Crystals that contain ruthenium: minimum optical phonon frequency and volume per atom

The table covers 16 crystals that contain ruthenium. Its columns give the minimum optical phonon frequency and volume per atom, as calculated with MACE-MPA-0 in MACE 0.3.16.

| crystal | min. optical phonon at Γ (cm⁻¹) | volume per atom (Å³) |
|---|---|---|
| TaRu3O8 (Cmmm) | 83.6 | 11.2 |
| Co2PdRuSi8 (Pmm2) | 69.8 | 14.2 |
| Ru4Si3C (R3) | 124.0 | 12.7 |
| AlCu2Ru (P4/mmm) | 150.2 | 12.9 |
| K2NbRuO6 (Fm-3m) | 151.6 | 12.8 |
| IrRuO4 (P2_1/c) | 151.6 | 10.1 |
| Sc2AlRuO6 (I4/m) | -318.8 | 10.3 |
| TiRuO4 (P-42_1m) | 90.6 | 10.8 |
| LaGdRu4Si4 (Cmmm) | 82.6 | 17.5 |
| La3Al2RuO9 (P4/mmm) | 37.2 | 11.6 |
| ZrRu2PbO6 (P4/mmm) | -228.3 | 12.3 |
| CeRu4P12 (Im-3) | 83.5 | 15.5 |
| NaLaRu2O6 (Amm2) | 90.4 | 12.1 |
| Co3Ni2Ru (P3m1) | 71.4 | 11.5 |
| Co2NiRu (P3m1) | 108.2 | 11.8 |
| Ni3RuSi4 (Pm) | 128.3 | 12.6 |

The volume per atom of LaGdRu4Si4 is 17.5 Å³. This is the largest value in the table. The volume per atom of IrRuO4 is the smallest, at 10.1 Å³. In this table, the minimum optical phonon frequency and the volume per atom show no clear relation. TaRu3O8 and LaGdRu4Si4 have nearly the same minimum optical phonon frequency, 83.6 cm⁻¹ and 82.6 cm⁻¹. Their volume per atom differs clearly, at 11.2 Å³ and 17.5 Å³.

An imaginary phonon frequency appears in the table as a negative value. Where one occurs, the structure is not stable in its present form. Not every crystal listed here is known to be possible to make. Calculations of this kind cannot decide this, and some of the crystals exist only on paper.